## Results for crystals with the rock-salt structure, density and lattice parameter a

With CHGNet 0.3.0 in the chgnet package, the density and lattice parameter a were calculated for 9 crystals with the rock-salt structure. The results are listed in the table. The mean atomic mass is not a result of the calculations. It follows from the formula.

| crystal | density (g/cm³) | mean atomic mass (u) | a (Å) |
|---|---|---|---|
| BN | 3.7 | 12.4 | 3.5467 |
| AlN | 4.1 | 20.5 | 4.0650 |
| TiSi | 3.9 | 38.0 | 5.0491 |
| GaN | 7.1 | 41.9 | 4.2770 |
| NiS | 5.7 | 45.4 | 4.7192 |
| InN | 8.1 | 64.4 | 4.7263 |
| InSi | 5.5 | 71.5 | 5.5682 |
| CsCl | 3.1 | 84.2 | 7.1194 |
| YBi | 7.7 | 148.9 | 6.3484 |

The mean atomic mass and the lattice parameter a tend to rise together. A higher mean atomic mass is mostly found with a larger lattice parameter a. Against this tendency, the lattice parameter a of NiS (4.7192 Å) is smaller than that of TiSi (5.0491 Å), although NiS has a higher mean atomic mass (45.4 u against 38.0 u). Averaged over the 4 crystals that contain nitrogen, the lattice parameter a is 4.1538 Å. Averaged over the others, it is 5.7609 Å. At the top of the range in lattice parameter a stands CsCl, with 7.1194 Å. At the bottom stands BN, with 3.5467 Å. Down one group, with all else kept, the lattice parameter a rises step by step: BN 3.5467 Å, AlN 4.0650 Å, GaN 4.2770 Å, InN 4.7263 Å.